### Calculated density and mean nearest-neighbour distance of crystals that contain molybdenum

For 8 crystals that contain molybdenum, the density and mean nearest-neighbour distance were calculated with PET-OMat-S using UPET 0.3.1, and the results are collected in the following table.

```
crystal,structure,density (g/cm³),mean nearest-neighbour distance (Å)
TiNbMoN3,Amm2,7.472,2.18
Mg2CrMoO8,Amm2,3.409,1.77
NiMoSi2,Pmn2_1,6.847,2.39
Hf5MoC4,P-3m1,11.642,2.22
CrMo,Cmmm,8.889,2.60
NbMo2CN2,P3m1,8.477,2.18
TaNb2WMo,Amm2,12.446,2.78
MoPbO4,I4_1/a,6.550,1.93
```

In these crystals, a larger mean nearest-neighbour distance generally goes along with a higher density. A counterexample is provided by NiMoSi2, whose mean nearest-neighbour distance of 2.39 Å is larger than the 2.18 Å of NbMo2CN2, while its density of 6.847 g/cm³ is lower than that of NbMo2CN2, which is 8.477 g/cm³. Among all entries, the largest mean nearest-neighbour distance is found for TaNb2WMo and the smallest mean nearest-neighbour distance for Mg2CrMoO8, with values of 2.78 Å and 1.77 Å respectively. TiNbMoN3 and Hf5MoC4 have almost the same mean nearest-neighbour distance, 2.18 Å and 2.22 Å, yet their values of the density differ clearly, at 7.472 g/cm³ and 11.642 g/cm³.